This table collects calculated ionisation energy, minimum direct gap and electron affinity for 13 films with (11-20) faces that contain silicon. The calculations used PBEsol and were carried out in Quantum ESPRESSO.

```
crystal            crystal structure                    film  ionisation energy (eV)  minimum direct gap (eV)  electron affinity (eV)
Ti2SiO3(11-20)                     –  8 Å, Si at the surface                     4.2                     0.40                     3.8
SiGe3(11-20)                    P3m1        11.8 Å, H-capped                     4.4                     1.04                     3.5
SiGe2Sn(11-20)                   R3m         8.2 Å, H-capped                     4.5                     1.08                     3.5
NbSi3C4(11-20)                  P3m1                   6.3 Å                     4.5                     0.33                     4.2
SiGe(11-20)                     P3m1         7.8 Å, H-capped                     4.6                     1.13                     3.4
Si(11-20)                   P6_3/mmc        11.5 Å, H-capped                     4.6                     1.31                     3.6
Si5Ge(11-20)                    P3m1         7.7 Å, H-capped                     4.7                     1.11                     3.6
SiSn(11-20)                     P3m1         6.4 Å, H-capped                     4.7                     1.40                     3.3
Cd2Si2SbP3(11-20)                  –  8 Å, Sb at the surface                     4.8                     0.58                     4.4
Si2GeC(11-20)                   P3m1                   3.4 Å                     4.9                     0.62                     4.3
Si2Ge3Sn(11-20)                 P3m1         4.1 Å, H-capped                     5.0                     1.99                     3.0
Si3Ge(11-20)                    P3m1         5.8 Å, H-capped                     5.1                     2.39                     3.0
Si7C(11-20)                     P3m1                   3.6 Å                     5.2                     0.76                     4.4
```

- Of the crystals in the table, Si3Ge(11-20) has the largest minimum direct gap, at 2.39 eV, and NbSi3C4(11-20) has the smallest minimum direct gap, at 0.33 eV.
- Ranked by minimum direct gap, the crystals largely fall in the reverse order in electron affinity, but the match is not exact.
- Si7C(11-20) is an exception to this: its minimum direct gap is larger than that of Ti2SiO3(11-20) (0.76 eV against 0.40 eV), yet its electron affinity is larger (4.4 eV against 3.8 eV).
- Likewise, Si(11-20) has a larger minimum direct gap than SiGe3(11-20) (1.31 eV and 1.04 eV), while its electron affinity of 3.6 eV is larger than the 3.5 eV found for SiGe3(11-20).
- A mean minimum direct gap of 0.57 eV is found for the 3 crystals that contain carbon. The other crystals average 1.24 eV.